For 8 crystals of space group Fmm2, the following table gives the bulk modulus, Debye temperature and estimated Vickers hardness as calculated with PET-OMat-S in UPET.

```
crystal      bulk modulus (GPa)  elastic Debye temperature (K)  estimated Vickers hardness (GPa)
AlGa3Sb2As2                52.3                            288                               5.0
Al2In2SbAs3                52.3                            270                               4.3
AlB3As2P2                 118.4                            645                              13.3
Ga3InAs2N2                 85.8                            341                               6.3
Al2Ga2As3P                 67.0                            370                               6.2
Al3GaSb2As2                55.4                            308                               4.9
Al3BAs2P2                  87.5                            506                               8.3
Al2Ga2Sb3As                49.8                            279                               4.6
```

Looking down the Debye temperature column, the largest value belongs to AlB3As2P2 (645 K) and the smallest to Al2In2SbAs3 (270 K). As a rule of thumb, the Debye temperature tends to be higher where the estimated Vickers hardness is higher. There are exceptions. Not every crystal fits, though. AlGa3Sb2As2 has a higher estimated Vickers hardness than Al3GaSb2As2 (5.0 GPa against 4.9 GPa), yet a lower Debye temperature (288 K against 308 K). On average, the Debye temperature is 507 K for the 3 crystals that contain phosphorus and 297 K for the rest.